Elastic constant C12, elastic constant C44 and Debye temperature of crystals of space group P-4m2

Here are 6 crystals of space group P-4m2 with their elastic constant C12, elastic constant C44 and Debye temperature, all calculated with PET-OMAD-S in UPET 0.3.1.

| crystal | C12 (GPa) | C44 (GPa) | elastic Debye temperature (K) |
|---|---|---|---|
| NaLiHgTe2 | 15.0 | 11.8 | 158.87 |
| In2SbAs | 19.8 | 28.4 | 206.09 |
| MgCd3Te4 | 23.6 | 17.3 | 157.06 |
| Mg3HgS4 | 36.6 | 25.0 | 253.19 |
| SiGe2C | 52.1 | 90.4 | 485.78 |
| Ni2HN | 84.5 | 46.9 | 492.70 |

I see a tendency for the elastic constant C12 to be higher in crystals whose Debye temperature is higher. NaLiHgTe2 and MgCd3Te4 go against this: NaLiHgTe2 has the higher Debye temperature (158.87 K against 157.06 K), yet its elastic constant C12 is lower, 15.0 GPa against 23.6 GPa. The Debye temperature hardly separates SiGe2C (485.78 K) from Ni2HN (492.70 K), while the elastic constant C12 does: 52.1 GPa for SiGe2C, 84.5 GPa for Ni2HN. The elastic constant C12 is highest for Ni2HN, at 84.5 GPa, and lowest for NaLiHgTe2, at 15.0 GPa.